## Maximum zone-centre phonon frequency without LO shift, minimum optical phonon frequency and volume per atom calculated for elemental crystals

Here we turn to 14 elemental crystals, whose maximum zone-centre phonon frequency without LO shift, minimum optical phonon frequency and volume per atom were calculated with SevenNet-l3i5. All calculations were made in SevenNet, and the table below sets out the results.

| crystal | structure | max. phonon at Γ, no LO shift (cm⁻¹) | min. optical phonon at Γ (cm⁻¹) | volume per atom (Å³) |
|---|---|---|---|---|
| Re | hcp | 197.5 | 79.7 | 15.092 |
| Sb | R-3m | 150.1 | 94.8 | 32.085 |
| Zr | P6/mmm | 163.2 | 60.5 | 22.924 |
| Bi | R-3m | 108.7 | 65.5 | 36.908 |
| Nb | hcp | 189.9 | 62.6 | 18.974 |
| Au | hcp | 107.3 | 28.8 | 18.180 |
| Os | hcp | 193.2 | 118.2 | 14.354 |
| Ag | hcp | 149.9 | 63.5 | 18.056 |
| Cu | hcp | 269.2 | 99.3 | 11.785 |
| Ga | Cmce | 181.7 | 49.1 | 20.359 |
| Ta | hcp | 115.0 | 49.9 | 18.873 |
| Sn | I4_1/amd | 105.6 | 44.2 | 28.362 |
| Ge | P6_3/mmc | 220.4 | 65.7 | 23.892 |
| Ti | P6/mmm | 119.4 | 30.6 | 17.015 |

The minimum optical phonon frequency tends to follow the maximum zone-centre phonon frequency without LO shift. Crystals whose maximum zone-centre phonon frequency without LO shift is higher mostly show a higher minimum optical phonon frequency, though not in every case. Ga is an exception: its maximum zone-centre phonon frequency without LO shift is higher than that of Bi (181.7 cm⁻¹ against 108.7 cm⁻¹), yet its minimum optical phonon frequency is lower, 49.1 cm⁻¹ against 65.5 cm⁻¹. The highest maximum zone-centre phonon frequency without LO shift in the table belongs to Cu (269.2 cm⁻¹), the lowest to Sn (105.6 cm⁻¹). In maximum zone-centre phonon frequency without LO shift, Nb and Os are almost alike, at 189.9 cm⁻¹ and 193.2 cm⁻¹. In minimum optical phonon frequency they are not: Nb has 62.6 cm⁻¹, Os has 118.2 cm⁻¹.